On the density of states near the Fermi level and surface energy of films with (110) faces

For 6 films with (110) faces, the density of states near the Fermi level and surface energy were calculated with r2SCAN, using VASP 6.6.1. The results are collected in the following table.

| crystal | crystal structure | film | DOS within 0.2 eV of the Fermi level (states/eV per atom) | surface energy (J/m²) |
|---|---|---|---|---|
| TaW(110) | Cmme | 5.2 Å | 1.13 | 3.4 |
| TaMoN(110) | P4/nmm | 6.5 Å | 0.50 | 2.5 |
| Ta2Ni3(110) | P4/nmm | 6.6 Å | 0.62 | 2.4 |
| Nb2Cr2CN(110) | P4mm | 6.4 Å | 0.51 | 2.0 |
| NbWGe4(110) | C2/m | 12.4 Å | 0.44 | 1.7 |
| YPt2Ge2(110) | P4/nmm | 8.4 Å | 0.34 | 1.1 |

The values of the density of states near the Fermi level spanned the range between YPt2Ge2(110), with 0.34 states/eV per atom, and TaW(110), with 1.13 states/eV per atom. Crystals with a higher density of states near the Fermi level tended to have a higher surface energy as well. One exception was Ta2Ni3(110): its density of states near the Fermi level was higher than that of TaMoN(110) (0.62 states/eV per atom against 0.50 states/eV per atom), yet its surface energy, 2.4 J/m², was lower than the 2.5 J/m² of TaMoN(110). The mean density of states near the Fermi level was 0.75 states/eV per atom for the 3 crystals that contain tantalum and 0.43 states/eV per atom for the others.